Table of effective hole mass, volume per atom and effective electron mass for crystals that contain hafnium

The table lists the calculated effective hole mass, volume per atom and effective electron mass of 6 crystals that contain hafnium, obtained with optB88-vdW in SIESTA 5.4.2.

| crystal | structure | hole mass (mₑ) | volume per atom (Å³) | electron mass (mₑ) |
|---|---|---|---|---|
| HfNCl | R-3m | 0.987 | 17.183 | 0.953 |
| Sr2HfPbO6 | C2/m | 2.404 | 14.665 | 0.373 |
| HfIN | R-3m | 0.574 | 21.153 | 1.036 |
| HfTl2As2S6 | P-3 | 0.582 | 26.353 | 1.005 |
| Ba3Hf2TiO9 | P-3m1 | 1.215 | 14.168 | 0.701 |
| Ba2HfTiO6 | Fm-3m | 1.196 | 13.854 | 0.650 |

The volume per atom is largest for HfTl2As2S6 (26.353 Å³) and smallest for Ba2HfTiO6 (13.854 Å³). Crystals with a larger volume per atom tend to have a larger effective electron mass. Against this tendency, Sr2HfPbO6 has a larger volume per atom than Ba3Hf2TiO9 (14.665 Å³ and 14.168 Å³) and still a smaller effective electron mass (0.373 mₑ and 0.701 mₑ). For the 3 crystals that contain oxygen, the mean volume per atom is 14.229 Å³, compared with 21.563 Å³ for the rest.